**Results for crystals that contain nitrogen: volume per atom, maximum zone-centre phonon frequency without LO shift and formation energy**

For 15 crystals that contain nitrogen, the table shows volume per atom, maximum zone-centre phonon frequency without LO shift and formation energy. These are results of SevenNet-l3i5 calculations run in SevenNet.

```
crystal       structure  volume per atom (Å³)  max. phonon at Γ, no LO shift (cm⁻¹)  formation energy (eV/atom)
ScN           rock salt                  11.5                                   303                      −1.955
Zr3HfN4          P4/mmm                  12.1                                   500                      −1.738
GdN           rock salt                  15.5                                   203                      −1.609
Zr5CN4           I4/mmm                  12.5                                   518                      −1.568
Ti3InN2        P6_3/mmc                  12.8                                   568                      −1.343
Y2ScInN4         I4/mmm                  13.7                                   501                      −1.226
Y2Sc3BN6           P3m1                  11.6                                   657                      −1.162
Zr3AlMo2N6         P3m1                  11.2                                   628                      −0.902
Ta5CrN6           P-31m                  10.7                                   600                      −0.803
HfMo2N3        P6_3/mmc                  11.0                                   597                      −0.727
Ga2CdGeN4           I-4                  12.6                                   656                      −0.195
VRuCN            P6_3mc                   9.7                                   923                      −0.150
MoN         zinc blende                  12.8                                   390                      −0.105
Ga6InSb5N2          R3m                  24.6                                   615                       0.123
Cu4HN             P-43m                  10.8                                  1166                       0.415
```

The formation energy and the maximum zone-centre phonon frequency without LO shift broadly rise together in this table. Not every pair follows the tendency. MoN has a higher formation energy than Y2Sc3BN6 (−0.105 eV/atom and −1.162 eV/atom), but its maximum zone-centre phonon frequency without LO shift is lower (390 cm⁻¹ and 657 cm⁻¹). The formation energy ranges from −1.955 eV/atom for ScN to 0.415 eV/atom for Cu4HN.